We calculated the surface energy, electron affinity, ionisation energy and band gap for 12 films with (10-10) faces that contain sulfur, using PBEsol in VASP 6.6.1, and collected the results in the table that follows.

```
crystal            crystal structure    film  surface energy (J/m²)  electron affinity (eV)  ionisation energy (eV)  band gap (eV)
Pb4SeS3(10-10)                  R-3m   6.1 Å                   0.47                     4.2                    4.62           0.42
NaS(10-10)                     P-62m  17.6 Å                   0.48                     3.4                    3.68           0.26
LiGaS2(10-10)                  P-3m1   9.2 Å                   0.50                     4.8                    6.24           1.49
Pb2SeS(10-10)                   R-3m   4.9 Å                   0.33                     3.6                    4.75           1.15
Pb6SeS5(10-10)                 P-3m1  10.9 Å                   0.47                     4.1                    4.84           0.74
Cd2SeS(10-10)                 P6_3mc   3.7 Å                   0.30                     4.0                    5.63           1.65
MgS(10-10)                  wurtzite  13.9 Å                   0.60                     3.2                    6.41           3.17
Mg3Se2S(10-10)                 P-3m1   6.6 Å                   1.05                     3.5                    4.23           0.78
MgZn3Cd2S6(10-10)               P31m   5.9 Å                   0.43                     3.7                    6.21           2.52
GaInS3(10-10)                    R32   5.5 Å                   0.18                     4.4                    6.37           1.95
Zn2SeS(10-10)                 P6_3mc  13.4 Å                   0.51                     4.0                    5.51           1.53
K2HfSb2S6(10-10)                 P-3  17.6 Å                   0.42                     2.6                    4.20           1.57
```

Of all the crystals here, the ionisation energy is highest for MgS(10-10) (6.41 eV) and lowest for NaS(10-10) (3.68 eV). The ionisation energy and the band gap go the same way on the whole, in that the higher the one, the larger the other, as a rule rather than without fail. An exception is Pb6SeS5(10-10): its ionisation energy is higher than that of K2HfSb2S6(10-10) (4.84 eV against 4.20 eV), yet its band gap is smaller (0.74 eV against 1.57 eV). With ionisation energies of 6.41 eV and 6.37 eV, MgS(10-10) and GaInS3(10-10) are practically level, while their band gaps, 3.17 eV and 1.95 eV, differ clearly.